Calculated lattice parameter a, Fermi velocity and density of states near the Fermi level of crystals of the CsCl type

Each row gives the calculated lattice parameter a, Fermi velocity and density of states near the Fermi level for one of 7 crystals of the CsCl type. The calculations used r2SCAN, run in the unnamed plane-wave code.

```
crystal  a (Å)  mean Fermi velocity (×10⁵ m/s)  DOS within 0.2 eV of the Fermi level (states/eV per atom)
WSi       3.04                           4.826                                                      1.060
TiMo      3.15                           4.232                                                      1.724
AlAu      3.18                          11.581                                                      0.311
HfMo      3.31                           4.455                                                      1.750
ZrMo      3.33                           4.631                                                      1.688
InSb      3.78                          11.963                                                      0.547
InBi      3.87                          11.801                                                      0.567
```

The density of states near the Fermi level and the Fermi velocity broadly move in opposite directions across the table. Compare HfMo and TiMo. The density of states near the Fermi level is higher for HfMo (1.750 states/eV per atom) than for TiMo (1.724 states/eV per atom), while the Fermi velocity is higher for HfMo (4.455 ×10⁵ m/s) than for TiMo (4.232 ×10⁵ m/s).